Below are mean nearest-neighbour distance and surface energy for 9 films that contain germanium. All numbers come from our own SevenNet-0 calculations in SevenNet 0.13.0.

| crystal | crystal structure | film | mean nearest-neighbour distance (Å) | surface energy (J/m²) |
|---|---|---|---|---|
| GeO2(100) | rutile | 4.5 Å | 1.84 | 0.7 |
| Hf2NiPtGe2(11-20) | R3m | 8.4 Å | 2.53 | 1.5 |
| CoNiSiGe(110) | Pmm2 | 4.5 Å | 2.34 | 0.9 |
| LaNi2SiGe(110) | I4mm | 6.2 Å | 2.43 | 1.1 |
| ZrGeO4(100) | I-4m2 | 5.8 Å | 1.88 | 0.6 |
| MnAlGe(100) | P4/nmm | 5.8 Å | 2.49 | 1.0 |
| PtGe2(010) | Pnnm | 12.4 Å | 2.51 | 0.8 |
| HfMnGe(10-10) | P-62m | 5.7 Å | 2.54 | 2.0 |
| TiNbGe4(110) | F222 | 6.6 Å | 2.56 | 1.0 |

The mean nearest-neighbour distance spans from 1.84 Å for GeO2(100) to 2.56 Å for TiNbGe4(110). The mean nearest-neighbour distance and the surface energy tend to rise together here: a larger mean nearest-neighbour distance usually comes with a higher surface energy. Compare PtGe2(010) with LaNi2SiGe(110): the mean nearest-neighbour distance of PtGe2(010) is larger (2.51 Å against 2.43 Å), and still its surface energy is lower, at 0.8 J/m² against 1.1 J/m². Likewise, the comparison of TiNbGe4(110) with Hf2NiPtGe2(11-20) runs against the tendency. TiNbGe4(110) has the larger mean nearest-neighbour distance, 2.56 Å compared with 2.53 Å, but its surface energy of 1.0 J/m² is lower than the 1.5 J/m² we compute for Hf2NiPtGe2(11-20).